This table holds the calculated work function and density of states near the Fermi level of 9 films that contain tin. The calculations were done in the unnamed plane-wave code at the r2SCAN+SOC level. The atomic positions and cell shapes were relaxed with PBEsol first.

```
crystal            crystal structure                     film  work function (eV)  DOS within 0.2 eV of the Fermi level (states/eV per atom)
Pt4Si2GeSn(100)                    –   7 Å, Sn at the surface               4.794                                                       0.36
In2Cu3Au9Sn4(110)                  –   8 Å, Sn at the surface               4.534                                                       0.40
CuAg2Sn(100)                  P2_1/m                   14.6 Å               4.383                                                       0.27
Ge2SnPb2C(100)                 I-4m2                    6.2 Å               4.260                                                       0.29
CuSn4(110)                      Ccce                   11.1 Å               4.250                                                       0.43
AuSn2(111)                  fluorite                   11.6 Å               4.184                                                       0.37
Sn3Pb2Sb5(100)                     –  15 Å, Pb at the surface               4.122                                                       0.40
Al2Sn(0001)                   P6_222                   13.0 Å               4.038                                                       0.44
Na3Sn(100)                    I4/mmm                    9.6 Å               2.925                                                       0.54
```

On the whole, a higher density of states near the Fermi level tends to come with a smaller work function. An exception: Pt4Si2GeSn(100) has a density of states near the Fermi level of 0.36 states/eV per atom and CuAg2Sn(100) one of 0.27 states/eV per atom, so the density of states near the Fermi level of Pt4Si2GeSn(100) is higher. Even so, the work function of Pt4Si2GeSn(100) (4.794 eV) is larger than that of CuAg2Sn(100) (4.383 eV). Na3Sn(100) has the highest density of states near the Fermi level of all entries (0.54 states/eV per atom), while CuAg2Sn(100) has the lowest (0.27 states/eV per atom).